**The minimum direct gaps of crystals that contain oxygen from calculation**

We calculated the minimum direct gaps of 19 crystals that contain oxygen with WC in FLEUR. The table collects the results. The calculations use structures previously relaxed with LDA. The column of mean atomic mass comes from the formula, not from the calculations.

| crystal | minimum direct gap (eV) | mean atomic mass (u) |
|---|---|---|
| CuBiSeO (P4/nmm) | 0.461 | 92 |
| HfO2 (P2_1/c) | 4.121 | 70 |
| YTaO4 (P-4m2) | 2.887 | 56 |
| BaZrO3 (cubic perovskite) | 3.387 | 55 |
| HfGeO4 (I-4m2) | 3.616 | 53 |
| GaAgO2 (P6_3/mmc) | 2.026 | 52 |
| NaTaO3 (cubic perovskite) | 3.043 | 50 |
| SrZrO3 (Amm2) | 3.732 | 45 |
| Zn6SnO8 (Fm-3m) | 1.207 | 43 |
| ZrGeO3 (Amm2) | 2.954 | 42 |
| CaSnO3 (R3m) | 2.787 | 41 |
| CaSnO3 (P4mm) | 2.560 | 41 |
| YNbO4 (P-4m2) | 2.214 | 41 |
| Ge3SnO8 (C2/m) | 1.525 | 39 |
| Li2MoSnO6 (R-3) | 2.786 | 32 |
| AlGaO3 (R3c) | 4.245 | 29 |
| Mg2ZnO3 (P-3m1) | 3.416 | 27 |
| TiO2 (I4_1/amd) | 2.472 | 27 |
| MgO (rock salt) | 5.011 | 20 |

Of all entries, MgO has the largest minimum direct gap and CuBiSeO the smallest minimum direct gap, with 5.011 eV and 0.461 eV. Across the table, the minimum direct gap gives no clear indication of the mean atomic mass.